# Crystals of space group P-62m: degree of spin polarisation near the Fermi level and maximum atomic spin moment

Listed below are 8 crystals of space group P-62m with their degree of spin polarisation near the Fermi level and maximum atomic spin moment, as computed with LDA in CP2K 2026.2. The crystal structures were relaxed beforehand with PBEsol, a different method from the one used for these values.

```
crystal,degree of spin polarisation (%),max. spin moment of an atom (μB)
GaFe6Ge2,54,2.30
Fe6Ge2C,70,2.31
V3P2Se3,17,0.78
MnNiP,59,2.51
Fe6Ge2B,40,2.37
V3Sb2Se3,53,1.45
TiTlNi,7,0.12
AlFe6Ge2,47,2.28
```

Where the degree of spin polarisation near the Fermi level is higher, the maximum atomic spin moment is mostly larger too. GaFe6Ge2 departs from this tendency: its degree of spin polarisation near the Fermi level is higher than that of Fe6Ge2B (54 % against 40 %), yet its maximum atomic spin moment is smaller (2.30 μB against 2.37 μB).